**Calculated values of surface energy and mean nearest-neighbour distance across films that contain zirconium**

This table summarises the surface energy and mean nearest-neighbour distance of 10 films that contain zirconium. Each value comes from a PET-MAD-S 1.6 calculation run in UPET.

| crystal | crystal structure | film | surface energy (J/m²) | mean nearest-neighbour distance (Å) |
|---|---|---|---|---|
| ZrTiSi2(010) | Pmn2_1 | 13.5 Å | 2.637 | 2.5121 |
| ZrO2(010) | P2_1/c | 7.9 Å | 2.570 | 2.0191 |
| ZrTi3(0001) | P6_3/mmc | 9.4 Å | 2.079 | 2.8133 |
| ZrHf(11-20) | WC type | 6.3 Å | 1.981 | 3.0635 |
| ZrCuSi2(100) | P4/nmm | 7.4 Å | 1.979 | 2.4543 |
| Zr2Zn(100) | I4/mmm | 8.2 Å | 1.901 | 2.8710 |
| ZrHfSiGe(100) | Pmn2_1 | 7.6 Å | 1.789 | 2.5889 |
| Zr2Al(101) | I4/mcm | 4.2 Å | 1.700 | 2.8294 |
| ZrTiNbN3(010) | Imm2 | 8.8 Å | 1.150 | 2.1274 |
| ZrBrCl(100) | P4/nmm | 11.6 Å | −0.482 | 2.6024 |

The mean nearest-neighbour distance ranges from 2.0191 Å for ZrO2(010) to 3.0635 Å for ZrHf(11-20). No clear trend links the mean nearest-neighbour distance to the surface energy across this set. Although the mean nearest-neighbour distance of ZrHfSiGe(100) (2.5889 Å) is close to that of ZrBrCl(100) (2.6024 Å), their surface energy differs markedly: 1.789 J/m² against −0.482 J/m².